Crystals that contain barium: volume per atom, density and band gap

This exercise uses 8 crystals that contain barium. Their volume per atom, density and band gap come from calculations with HSE06 in the unnamed plane-wave code.

| crystal | volume per atom (Å³) | density (g/cm³) | band gap (eV) |
|---|---|---|---|
| BaZrO3 (cubic perovskite) | 14.734 | 6.23 | 4.7 |
| BaZrO3 (I4/mcm) | 14.730 | 6.24 | 4.7 |
| Ba2ZrPdO6 (Fm-3m) | 13.539 | 6.97 | 2.9 |
| Ba3Ni (Cmmm) | 50.746 | 3.85 | 0.0 |
| BaS3 (P-42_1m) | 25.136 | 3.86 | 2.5 |
| BaPd4O8 (R-3m) | 16.021 | 5.51 | 0.0 |
| Ba2LaNbO6 (C2/m) | 16.044 | 6.24 | 4.6 |
| BaO2 (I4/mmm) | 16.549 | 5.66 | 3.7 |

There is a trend. A higher density tends to go with a smaller volume per atom. Ba2LaNbO6 has a higher density than BaZrO3 (cubic perovskite) (6.24 g/cm³ against 6.23 g/cm³). Yet its volume per atom is larger: 16.044 Å³ against 14.734 Å³. 3 crystals in the table contain zirconium. Their mean density is 6.48 g/cm³. The other crystals have a mean density of 5.02 g/cm³.